Crystals that contain magnesium: calculated volume per atom, formation energy and Young's modulus

The volume per atom, formation energy and Young's modulus of 14 crystals that contain magnesium were calculated with r2SCAN, using the unnamed code, and are collected in the table. The mean atomic mass requires no calculation, since it is fixed by the chemical formula.

| crystal | structure | volume per atom (Å³) | formation energy (eV/atom) | Young's modulus (GPa) | mean atomic mass (u) |
|---|---|---|---|---|---|
| Mg5ZnO6 | P4/mmm | 9.4 | -2.7327 | 297.88 | 23.6 |
| MgTiCo6C2 | P4/mmm | 10.4 | -0.0584 | 281.72 | 45.0 |
| MgZn3O4 | Pm-3m | 9.6 | -1.8940 | 229.22 | 35.6 |
| Ba2MgTeO6 | Fm-3m | 13.5 | -2.5212 | 197.95 | 52.3 |
| Sr3MgO4 | P4/mmm | 15.6 | -2.7893 | 152.40 | 43.9 |
| Mg2Be9Ga | P-62m | 11.2 | 0.3602 | 150.17 | 16.6 |
| Mg5ZnS6 | P4/mmm | 17.4 | -1.5227 | 138.09 | 31.6 |
| Mg2Ge | antifluorite | 21.5 | -0.3513 | 114.73 | 40.4 |
| Mg5ZnSe6 | P4/mmm | 20.2 | -1.2992 | 112.82 | 55.1 |
| Mg2Zn3CdO6 | R3 | 12.4 | -1.9563 | 107.19 | 37.8 |
| La4MgZn3 | Im-3m | 27.5 | -0.2554 | 62.64 | 97.0 |
| LaMg7 | P4/mmm | 25.0 | -0.0382 | 62.62 | 38.6 |
| MgTe | NiAs type | 26.3 | -1.0028 | 62.38 | 76.0 |
| La4Mg3Zn | Im-3m | 30.0 | -0.1560 | 55.49 | 86.7 |

The Young's modulus ranges from 55.49 GPa for La4Mg3Zn to 297.88 GPa for Mg5ZnO6. Crystals with a higher Young's modulus tend to have a smaller volume per atom. Mg5ZnS6 and Mg2Zn3CdO6 depart from this tendency. Mg5ZnS6 has the higher Young's modulus (138.09 GPa against 107.19 GPa), yet its volume per atom (17.4 Å³) is larger than that of Mg2Zn3CdO6 (12.4 Å³). For Mg5ZnO6 297.88 GPa, Mg5ZnS6 138.09 GPa, Mg5ZnSe6 112.82 GPa, which differ only in one element taken down a group, the Young's modulus falls steadily. A mean Young's modulus of 60.25 GPa is found for the 3 crystals that contain lanthanum, against 167.69 GPa for the rest.